**Crystals that contain copper and their computed density and mean nearest-neighbour distance**

The density and mean nearest-neighbour distance shown in the table for 15 crystals that contain copper are not measured but computed, using PET-OMAD-S as implemented in UPET 0.3.1. The mean atomic mass requires no calculation of the crystal at all, since it follows from the formula.

| crystal | density (g/cm³) | mean atomic mass (u) | mean nearest-neighbour distance (Å) |
|---|---|---|---|
| ZnCu2GeS4 (I-4) | 4.5 | 49 | 2.27 |
| ScZn2CuSe4 (I-42m) | 5.0 | 69 | 2.43 |
| In5CuSe8 (P-42m) | 5.5 | 91 | 2.53 |
| Cu2HgGeS4 (I-42m) | 5.6 | 66 | 2.30 |
| CuSi (CsCl type) | 5.9 | 46 | 2.56 |
| In2Cu2Te3S (C2) | 5.9 | 96 | 2.44 |
| In5CuSe8 (F-43m) | 6.0 | 91 | 2.58 |
| AlGa3Cu4O8 (P-3m1) | 6.0 | 39 | 1.88 |
| InCuO2 (P3m1) | 6.4 | 53 | 2.06 |
| Zn2BeCu3 (P-3m1) | 8.0 | 55 | 2.42 |
| InCu3Ag2Sn2 (Pm) | 9.0 | 95 | 2.64 |
| CuRu (Cmmm) | 10.7 | 82 | 2.54 |
| Zn3Cu2Au7 (P-62m) | 15.2 | 142 | 2.72 |
| CuPt (I4_1/amd) | 16.1 | 129 | 2.64 |
| CuAu4 (C2/m) | 17.8 | 170 | 2.69 |

The mean nearest-neighbour distance ranges from 1.88 Å for AlGa3Cu4O8 up to 2.72 Å for Zn3Cu2Au7, so these two crystals mark the smallest and the largest mean nearest-neighbour distance in the table. A general trend links the two properties, in that a larger mean nearest-neighbour distance usually comes with a higher mean atomic mass. Compare CuSi with ScZn2CuSe4: CuSi has the larger mean nearest-neighbour distance, 2.56 Å against 2.43 Å, while its mean atomic mass of 46 u is lower than the 69 u of ScZn2CuSe4.